Calculated gap between filled and empty levels and maximum shift of a host atom of point defects in crystals that contain oxygen

The following table holds calculated gap between filled and empty levels and maximum shift of a host atom for 16 point defects in crystals that contain oxygen. The calculations used r2SCAN and were run in the unnamed code.

```
crystal,crystal structure,defect,gap between filled and empty levels (eV),max. shift of a host atom (Å)
Hf3Ti3N4O6,Amm2,"Hf-on-Ti antisite (next to 2 N and 4 O), cell of 48 atoms",2.3,0.123
HfTiGe2O8,Immm,"O vacancy (next to 2 Ge and 1 Ti), cell of 35 atoms",0.7,0.396
Mg2ZnO3,P-3m1,"H interstitial, cell of 49 atoms",0.0,0.415
Sc2GaInO6,R3,"In-on-Ga antisite, cell of 40 atoms",3.9,0.151
ZrO2,P4_2/nmc,"Li interstitial, cell of 49 atoms",0.0,0.173
Sr2CrClO4,Pbcm,"C interstitial, cell of 33 atoms",0.0,0.956
Mg4HfTiO8,C2/m,"O vacancy (next to 1 Hf and 3 Mg), cell of 27 atoms",0.3,0.128
Al3GaO6,R3,"O vacancy (site 1 of 2), cell of 39 atoms",4.4,0.511
SiGeSn2O8,Cmm2,"O vacancy (site 3 of 4), cell of 23 atoms",1.9,0.328
GeSn3O8,Cmmm,"O vacancy (site 1 of 3), cell of 47 atoms",1.9,0.166
MgCuO3,R-3,"O vacancy, cell of 39 atoms",0.0,0.274
ThTi2O6,C2/c,"Th-on-Ti antisite, cell of 36 atoms",3.3,0.541
TaNbO5,Pm,"Nb-on-Ta antisite, cell of 28 atoms",2.3,0.033
La2O3,C2/m,"O vacancy (4-fold site), −2.4% biaxial strain in the (10-10) plane, cell of 29 atoms",0.4,0.321
Sc2AlInO6,R3,"In vacancy, cell of 39 atoms",0.8,0.325
Si3GeO8,P1,"O vacancy (site 2 of 8), cell of 23 atoms",4.9,0.407
```

Knowing the maximum shift of a host atom of a crystal here says little about its gap between filled and empty levels. The H interstitial in Mg2ZnO3 and the O vacancy in Si3GeO8 have nearly the same maximum shift of a host atom, 0.415 Å and 0.407 Å, but clearly different gap between filled and empty levels: 0.0 eV against 4.9 eV. With 0.956 Å, the C interstitial in Sr2CrClO4 has the largest maximum shift of a host atom of all, while the maximum shift of a host atom of the Nb-on-Ta antisite in TaNbO5, 0.033 Å, is the smallest in the table.